Calculated minimum direct gaps of crystals that contain arsenic

The following table contains minimum direct gaps for 15 crystals that contain arsenic. The values were calculated with VASP 6.6.1 at the PBE level. Structural relaxation was carried out in advance with PBEsol. The mean atomic mass given in the table is derived from the formula, not from the calculations.

<table>
<tr><th>crystal</th><th>mean atomic mass (u)</th><th>minimum direct gap (eV)</th></tr>
<tr><td>AlGa6SbAs6 (Cm)</td><td>72.6</td><td>0.3</td></tr>
<tr><td>GaAs (wurtzite)</td><td>72.3</td><td>0.4</td></tr>
<tr><td>Ga6AsP5 (P3m1)</td><td>54.0</td><td>1.3</td></tr>
<tr><td>LiAsF6 (R-3)</td><td>24.5</td><td>5.1</td></tr>
<tr><td>AlB2Sb2As (P3m1)</td><td>61.2</td><td>1.2</td></tr>
<tr><td>LiCr4AsO8 (I-4m2)</td><td>29.8</td><td>1.0</td></tr>
<tr><td>AgAsF4 (Cmmm)</td><td>43.1</td><td>2.0</td></tr>
<tr><td>Al2B3As5 (R3m)</td><td>46.1</td><td>0.7</td></tr>
<tr><td>Al5InAs6 (Cm)</td><td>58.3</td><td>1.5</td></tr>
<tr><td>ScAs (zinc blende)</td><td>59.9</td><td>1.5</td></tr>
<tr><td>InSbAsN (R3m)</td><td>81.4</td><td>0.3</td></tr>
<tr><td>As2O3 (Pccn)</td><td>39.6</td><td>3.0</td></tr>
<tr><td>BaCaMg4As4 (P2/m)</td><td>57.4</td><td>1.2</td></tr>
<tr><td>AlGa2SbAs2 (Pmn2_1)</td><td>73.0</td><td>0.5</td></tr>
<tr><td>CdAs2 (I4_122)</td><td>87.4</td><td>0.9</td></tr>
</table>

A mean minimum direct gap of 0.6 eV is found for the 4 crystals that contain antimony, compared with 1.7 eV for the remainder. The mean atomic mass is mostly lower where the minimum direct gap is larger. This tendency is not followed by Al5InAs6 and LiCr4AsO8. Although Al5InAs6 has the larger minimum direct gap (1.5 eV against 1.0 eV), its mean atomic mass is higher (58.3 u against 29.8 u).